**Calculated volume per atom, bulk modulus and Debye temperature for crystals that contain nitrogen**

For 9 crystals that contain nitrogen, the table gives the volume per atom, bulk modulus and Debye temperature as calculated with PET-OMat-S in UPET 0.3.1.

\begin{tabular}{lrrrr}
\hline
crystal & structure & volume per atom (Å³) & bulk modulus (GPa) & elastic Debye temperature (K) \\
\hline
W7MoN8 & Imm2 & 10.268 & 373.39 & 557 \\
TiTa2Nb2N5 & P-6m2 & 10.801 & 309.67 & 669 \\
Sc3TiN4 & Pm-3m & 10.963 & 204.13 & 891 \\
Sc4GaB2N7 & Cm & 11.682 & 118.15 & 612 \\
Zr2Hf2NbN5 & Cm & 11.728 & 253.45 & 513 \\
Nb4C4N & Cm & 12.154 & 225.98 & 677 \\
TaRuN & P4/nmm & 12.181 & 285.01 & 498 \\
Hf3Si3N8 & P-6 & 13.670 & 153.52 & 366 \\
ZrTiSiN & R3m & 14.184 & 153.97 & 389 \\
\hline
\end{tabular}

In most cases, a crystal with a higher Debye temperature has a smaller volume per atom. Nb4C4N goes against this tendency. Its Debye temperature is higher than that of W7MoN8 (677 K against 557 K), yet its volume per atom, 12.154 Å³, is larger than the 10.268 Å³ of W7MoN8. Sc3TiN4 has the highest Debye temperature in the table, 891 K, and Hf3Si3N8 the lowest, 366 K.